**Isotopically pure lattice thermal conductivity at 300 K, elastic constant C11 and elastic constant C33 of crystals of space group P3m1**

Here we compare 10 crystals of space group P3m1 by their isotopically pure lattice thermal conductivity at 300 K, elastic constant C11 and elastic constant C33. Every value comes from a PBEsol calculation in the unnamed code.

```
crystal       lattice thermal conductivity at 300 K, single isotopes (W/(m K))  C11 (GPa)  C33 (GPa)
Zn2Cd2TeS3                                                                2.05         81        115
Cd4Te2SeS                                                                 3.29         67         75
MgCd3Te2Se2                                                               4.00         63         72
ZnCdSe2                                                                   4.31         81        105
Ga4B2Sb3As3                                                               5.25         98        153
In6SbAs4P                                                                 9.95         88        107
AlGa2InSb4                                                               11.73         84         98
MgZn3Se4                                                                 11.74         94        109
Al2Ga4Sb3As3                                                             19.82        111        119
Si5Sn                                                                    41.28        141        166
```

Where the elastic constant C11 is higher, the elastic constant C33 tends to be higher too. The trend does not hold for In6SbAs4P and Zn2Cd2TeS3. The elastic constant C11 of In6SbAs4P (88 GPa) exceeds that of Zn2Cd2TeS3 (81 GPa), while the elastic constant C33 of In6SbAs4P (107 GPa) is lower than the 115 GPa of Zn2Cd2TeS3. The 4 crystals that contain cadmium have a mean elastic constant C11 of 73 GPa, while the others average 103 GPa.